The table below lists the Young's modulus, elastic constant C33 and elastic constant C44 of 9 crystals that contain hafnium, as calculated with SevenNet-l3i5 in SevenNet 0.13.0.

```
crystal     structure  Young's modulus (GPa)  C33 (GPa)  C44 (GPa)
BaSr2Hf3O9     P4/mmm                  241.7     326.93         81
Hf2Ta2NbC5       R-3m                  415.0     469.98        192
Hf2NbAlN4       I-4m2                  233.7     527.19         50
MgHfZn3O6         R3m                  129.3     167.83         47
HfZn2SiO6          R3                   87.9     183.34         14
Zr2HfGeS8       P-42m                   59.7     126.81         16
HfMoCN            R3m                  240.6     453.30         97
Zr2HfNb2N5       I4mm                  270.3     443.05         74
Hf5Al2C3         R-3m                  187.9     208.09         73
```

The lowest Young's modulus was calculated for Zr2HfGeS8, 59.7 GPa, whereas Hf2Ta2NbC5 reaches the highest Young's modulus in the set, 415.0 GPa. The Young's moduli roughly follow the elastic constants C44, with the higher Young's moduli found mostly among the crystals of higher elastic constant C44. A counterexample is HfMoCN, whose elastic constant C44 (97 GPa) is higher than that of Zr2HfNb2N5 (74 GPa) but whose Young's modulus (240.6 GPa) is lower than the value for Zr2HfNb2N5 (270.3 GPa).